The table below lists the density, maximum zone-centre phonon frequency without LO shift, volume per atom and band gap of 11 crystals of space group P4mm. All values were calculated with PBEsol in Quantum ESPRESSO.

| crystal | density (g/cm³) | max. phonon at Γ, no LO shift (cm⁻¹) | volume per atom (Å³) | band gap (eV) |
|---|---|---|---|---|
| Ba2IClF2 | 5.0 | 275 | 26.37 | 4.34 |
| CsRbICl | 3.4 | 93 | 46.52 | 4.12 |
| CaZrO3 | 4.2 | 592 | 14.02 | 3.44 |
| BaCaTi2O6 | 5.1 | 809 | 12.06 | 1.77 |
| Ba2TiPbO6 | 7.3 | 712 | 14.27 | 1.10 |
| Mg2ZnCdO4 | 5.7 | 563 | 10.59 | 0.57 |
| WMoO6 | 5.6 | 1014 | 13.94 | 0.17 |
| NiIrSi2 | 10.2 | 407 | 12.55 | 0.00 |
| TiTaAlRh | 9.6 | 305 | 15.52 | 0.00 |
| TiAlCu2 | 6.3 | 313 | 13.37 | 0.00 |
| Al3CoNiRu | 6.8 | 391 | 12.11 | 0.00 |

Crystals with a larger band gap mostly have a lower density, though this is a tendency and not a strict rule. Compare Ba2TiPbO6 with WMoO6. Although Ba2TiPbO6 has the larger band gap (1.10 eV versus 0.17 eV), its density of 7.3 g/cm³ is higher than the 5.6 g/cm³ of WMoO6. The 3 crystals that contain aluminium have a mean band gap of 0.00 eV, compared with 1.94 eV for the others.

With PBEsol, calculated band gaps tend to be smaller than measured ones, so the values here should be read with that in mind.